### Calculated electron affinity, surface energy and ionisation energy for films that contain aluminium

The electron affinity, surface energy and ionisation energy in the following table were computed in GPAW 26.7.0 with PBEsol, for 9 films that contain aluminium.

```
crystal,crystal structure,film,electron affinity (eV),surface energy (J/m²),ionisation energy (eV)
AlH3(010),Pnnm,11.0 Å,3.4,0.50,6.18
AlGaInSb3(010),Cm,6.6 Å,4.7,0.53,4.75
Al3Sb2As(11-20),P3m1,6.4 Å,5.0,0.67,5.08
AlInP2(010),Pmc2_1,20.8 Å,4.0,0.69,5.34
GaAlAs2(11-20),P3m1,6.0 Å,4.6,0.72,5.41
AlGa2Sb3(110),C222_1,17.4 Å,4.1,0.83,4.67
SrAl2Si2(11-20),P-3m1,10.4 Å,3.5,0.89,3.61
AlBN2(11-20),P3m1,4.3 Å,3.1,1.57,4.99
ScAlN2(11-20),R-3m,6.1 Å,2.7,2.70,3.85
```

Looking down the columns, the crystals with the higher ionisation energy usually have the lower surface energy. This does not hold for GaAlAs2(11-20) and AlGaInSb3(010). Although GaAlAs2(11-20) has a higher ionisation energy, 5.41 eV against 4.75 eV, its surface energy of 0.72 J/m² is higher than the 0.53 J/m² of AlGaInSb3(010). The surface energy ranges from 0.50 J/m² for AlH3(010) to 2.70 J/m² for ScAlN2(11-20). Al3Sb2As(11-20) and AlBN2(11-20) have nearly the same ionisation energy (5.08 eV and 4.99 eV), but clearly different surface energies: 0.67 J/m² against 1.57 J/m².